Here we look at 9 crystals that contain germanium. Their densities of states near the Fermi level were calculated with PW91 in PySCF 2.15.1 and are given in the table. Before these calculations, the structures were relaxed with a different method, PBEsol. Unlike the other columns, the mean atomic mass is not calculated here but taken from the formula.

| crystal | DOS within 0.2 eV of the Fermi level (states/eV per atom) | mean atomic mass (u) |
|---|---|---|
| VGe2 (P6_422) | 0.6 | 65.40 |
| AuRuGe2 (Pmn2_1) | 0.3 | 110.82 |
| Ge2SnPb (P-4m2) | 0.1 | 117.79 |
| LaCrGe3 (P6_3/mmc) | 0.3 | 81.76 |
| NbCrGe (P-62m) | 0.6 | 72.51 |
| GeSn (I-4m2) | 0.4 | 95.67 |
| Ge3Sn5 (P-43m) | 0.0 | 101.43 |
| GeSn (NiAs type) | 0.5 | 95.67 |
| WGe2 (I4/mmm) | 0.3 | 109.70 |

As a rule of thumb for this table, the density of states near the Fermi level is lower in crystals whose mean atomic mass is higher. Not every pair fits. AuRuGe2 has a mean atomic mass of 110.82 u and Ge3Sn5 one of 101.43 u, so the mean atomic mass of AuRuGe2 is higher, but the density of states near the Fermi level of AuRuGe2 is higher: 0.3 states/eV per atom, compared with 0.0 states/eV per atom for Ge3Sn5.